## Overview of formation energy, product of resistivity and mean free path and Drude plasma energy in crystals that contain nickel

For 10 crystals that contain nickel, the table gives the formation energy, product of resistivity and mean free path and Drude plasma energy calculated with r2SCAN in the unnamed code.

```
crystal,formation energy (eV/atom),resistivity × mean free path (×10⁻¹⁶ Ω m²),Drude plasma energy (eV)
NiCuRu (P3m1),0.1975,6.2,6.23
GaNiCu (P3m1),-0.0104,8.6,5.97
CoNiMo2 (Pmmm),0.1025,8.6,5.79
NiCu (R-3m),0.0456,6.7,5.63
Ni2SiGe (Pmm2),-0.2488,13.0,5.34
Ni3CuSn2 (P6/mmm),0.0151,15.7,4.63
TiNi (Pmma),-0.3834,10.4,4.19
In2Ni3Ag (P-6m2),-0.0368,13.7,4.14
Hf2Al3Ni (R-3m),-0.5836,13.8,3.84
Nb2NiSi2 (Immm),-0.7677,29.4,2.67
```

The highest formation energy in the table belongs to NiCuRu (0.1975 eV/atom), the lowest to Nb2NiSi2 (-0.7677 eV/atom). As a rule, a higher Drude plasma energy goes with a higher formation energy in this table, though not in every case. Against the tendency, GaNiCu has a higher Drude plasma energy than NiCu (5.97 eV against 5.63 eV) and still a formation energy that is lower, -0.0104 eV/atom against 0.0456 eV/atom. A mean formation energy of 0.0620 eV/atom is found for the 4 crystals that contain copper, against -0.3196 eV/atom for the others.